Minimum direct gap and lattice parameter c of crystals of space group P2_12_12_1 that contain oxygen

Listed below are 9 crystals of space group P2_12_12_1 that contain oxygen with their minimum direct gap and lattice parameter c, all calculated with r2SCAN using the unnamed plane-wave code.

| crystal | minimum direct gap (eV) | c (Å) |
|---|---|---|
| Rb2PbO2 | 2.85 | 11.31 |
| Rb2SnO2 | 2.54 | 11.27 |
| KSi2BO6 | 6.23 | 10.44 |
| Na2PbO2 | 2.81 | 9.78 |
| HfTiO4 | 3.02 | 9.49 |
| TiSnO4 | 3.13 | 9.46 |
| TeO2 | 3.67 | 8.78 |
| Li2PbO2 | 2.47 | 8.52 |
| SeO2 | 3.82 | 8.08 |

Within this table, the lattice parameter c cannot be read from the minimum direct gap. Of all entries, KSi2BO6 has the largest minimum direct gap (6.23 eV) and Li2PbO2 the smallest minimum direct gap (2.47 eV). Averaged over the 3 crystals that contain lead, the minimum direct gap is 2.71 eV. The remaining crystals average 3.73 eV.